Films that contain oxygen and their mean nearest-neighbour distance, surface energy, electron affinity and band gap

This table holds the mean nearest-neighbour distance, surface energy, electron affinity and band gap of 12 films that contain oxygen. The numbers come from r2SCAN+D3(BJ)-ATM calculations run in the unnamed code.

| crystal | crystal structure | film | mean nearest-neighbour distance (Å) | surface energy (J/m²) | electron affinity (eV) | band gap (eV) |
|---|---|---|---|---|---|---|
| K2O(110) | antifluorite | 9.0 Å | 2.644 | 0.475 | 1.06 | 1.412 |
| Li2MgZrO4(100) | I-4m2 | 8.4 Å | 2.041 | 1.169 | 1.17 | 4.349 |
| Y2O3(11-20) | P-3m1 | 11.0 Å | 2.200 | 1.774 | 1.17 | 3.260 |
| La2O3(0001) | P-3m1 | 12.4 Å | 2.427 | 0.937 | 1.28 | 4.449 |
| HfO2(100) | P4_2/nmc | 14.4 Å | 2.031 | 1.476 | 1.64 | 4.362 |
| RbBrO3(11-20) | R3m | 9.2 Å | 1.921 | 0.292 | 2.28 | 4.666 |
| HfSiO4(110) | I4_1/amd | 11.6 Å | 1.708 | 1.653 | 3.06 | 5.176 |
| Ca2Ge3O8(110) | C2/m | 15.4 Å | 1.891 | 1.124 | 3.25 | 3.774 |
| Na2LiRh3O6(010) | C2/m | 14.1 Å | 2.076 | 2.219 | 3.44 | 0.177 |
| LiTaO3(11-20) | R3c | 7.8 Å | 1.896 | 1.700 | 3.75 | 3.594 |
| ScHfTaO6(100) | P4_2nm | 7.2 Å | 1.951 | 1.529 | 4.08 | 3.862 |
| BSbO4(110) | I4_1/amd | 6.7 Å | 1.590 | 1.541 | 6.34 | 2.105 |

BSbO4(110) has the largest electron affinity in the table, with 6.34 eV. K2O(110) has the smallest electron affinity, with 1.06 eV. Crystals with a larger electron affinity tend to have a smaller mean nearest-neighbour distance. Take ScHfTaO6(100) and HfSiO4(110). The electron affinity of ScHfTaO6(100) is larger (4.08 eV vs. 3.06 eV), but its mean nearest-neighbour distance is larger (1.951 Å vs. 1.708 Å). This goes against the trend.